## The change in volume per atom, maximum gap near the Fermi level and distance to the site's neighbours of arsenic-doped crystals

The following table holds the change in volume per atom, maximum gap near the Fermi level and distance to the site's neighbours of 13 arsenic-doped crystals. Each value was obtained from a PBEsol calculation in Quantum ESPRESSO 7.5.

```
crystal,crystal structure,defect,change in volume (%),max. gap near the Fermi level (eV),mean distance to neighbours (Å)
Cd2TeSe,P3m1,"As-doped, cell of 36 atoms",-0.4,0.21,2.578
Si5Ge,P2/m,"As-doped, cell of 24 atoms",-0.3,0.25,2.450
Cd4TeS3,P-43m,"As-doped, cell of 32 atoms",0.5,0.31,2.588
CdSe,wurtzite,"As-doped, cell of 36 atoms",-0.2,0.36,2.574
SnO2,I4_1/amd,"As-doped, cell of 30 atoms",4.5,0.39,2.527
Cd2SeS,R3m,"As-doped, +0.5% biaxial strain in the (0001) plane, cell of 28 atoms",0.1,0.51,2.584
TiSi3O8,Immm,"As-doped, cell of 36 atoms",19.4,0.58,2.331
SrZn2P2,P-3m1,"As-doped, cell of 30 atoms",0.8,0.70,2.523
GaAlP2,R3m,"As-doped, +4.5% biaxial strain in the (0001) plane, cell of 28 atoms",0.4,0.80,2.488
TiSiC2,P3m1,"As-doped, cell of 48 atoms",2.9,0.96,2.344
Zn6Se5S,Cm,"As-doped, cell of 24 atoms",-0.4,1.00,2.390
C,P6_3/mmc,"As-doped, cell of 48 atoms",3.8,2.60,1.795
BaLi2MgP2O8,P-3,"As-doped, cell of 42 atoms",1.5,4.87,1.715
```

Of all crystals in the table, As-doped BaLi2MgP2O8 has the largest maximum gap near the Fermi level, at 4.87 eV. The smallest maximum gap near the Fermi level belongs to As-doped Cd2TeSe, at 0.21 eV. The distance to the site's neighbours mostly falls as the maximum gap near the Fermi level rises. The tendency does not hold for As-doped Cd2SeS and As-doped Si5Ge. Although the maximum gap near the Fermi level is larger for As-doped Cd2SeS, at 0.51 eV compared with 0.25 eV, its distance to the site's neighbours of 2.584 Å is larger than the 2.450 Å of As-doped Si5Ge. The 3 crystals that contain phosphorus have a mean maximum gap near the Fermi level of 2.12 eV. The others average 0.72 eV.